### Work function and density of states near the Fermi level of films with (0001) faces

For 8 films with (0001) faces, the table gives the work function and density of states near the Fermi level as r2SCAN calculations in GPAW yield them. Before these calculations, the crystal structures had been relaxed with PBEsol.

| crystal | crystal structure | film | work function (eV) | DOS within 0.2 eV of the Fermi level (states/eV per atom) |
|---|---|---|---|---|
| Pd(0001) | P6_3/mmc | 15.8 Å | 5.23 | 2.1 |
| Cu(0001) | hcp | 4.1 Å | 4.79 | 0.3 |
| Ru(0001) | hcp | 10.6 Å | 4.96 | 1.1 |
| Rh(0001) | hcp | 10.8 Å | 5.21 | 1.6 |
| Li3Ga2(0001) | R-3m | 18.4 Å | 4.39 | 0.3 |
| Ti(0001) | hcp | 11.5 Å | 4.59 | 1.3 |
| Pb(0001) | hcp | 17.5 Å | 3.87 | 0.5 |
| Ta2Co9Mo(0001) | R-3m | 6.1 Å | 5.04 | 1.2 |

As a rule, the crystals with the higher density of states near the Fermi level also show the larger work function. One exception involves Ti(0001) and Ru(0001). Although Ti(0001) has the higher density of states near the Fermi level, with 1.3 states/eV per atom against 1.1 states/eV per atom, its work function of 4.59 eV is smaller than that of Ru(0001), 4.96 eV.